The table lists the work function and density of states near the Fermi level of 14 films that contain zirconium. All values were calculated with PBE in GPAW 26.7.0. Before these calculations, the structures were relaxed with another method. That method was PBEsol.

| crystal | crystal structure | film | work function (eV) | DOS within 0.2 eV of the Fermi level (states/eV per atom) |
|---|---|---|---|---|
| Zr3PN2(10-10) | – | 8 Å, P at the surface | 4.8 | 0.46 |
| Zr4AsN3(10-10) | – | 11 Å, As at the surface | 4.8 | 0.49 |
| ZrVP(100) | Pnma | 9.8 Å | 4.6 | 0.68 |
| ZrTiSi2Ge2(100) | C2 | 4.4 Å | 4.1 | 0.59 |
| Zr3Ti2C5(110) | – | 8 Å, Ti at the surface | 4.1 | 0.58 |
| MgZr3(111) | Cu3Au type | 7.7 Å | 4.1 | 1.63 |
| Sc3Zr2B10(11-20) | – | 8 Å, Zr at the surface | 3.8 | 0.46 |
| Sc5Zr2B14(11-20) | – | 11 Å, Zr at the surface | 3.8 | 0.41 |
| Zr3Cu2Rh(100) | Cmmm | 9.1 Å | 3.7 | 1.16 |
| ZrTe(010) | Pnma | 9.3 Å | 3.6 | 0.65 |
| ZrTiSi2(100) | – | 10 Å, Zr at the surface | 3.6 | 0.57 |
| ZrWN2(11-20) | P-6m2 | 3.6 Å | 3.1 | 0.54 |
| Zr2HfN3(001) | Immm | 4.8 Å | 3.1 | 0.61 |
| ZrN(001) | rock salt | 20.5 Å | 2.2 | 0.35 |

MgZr3(111) has the highest density of states near the Fermi level in the table, at 1.63 states/eV per atom. ZrN(001) has the lowest, at 0.35 states/eV per atom. Sorting these crystals by work function gives no clear pattern in the density of states near the Fermi level.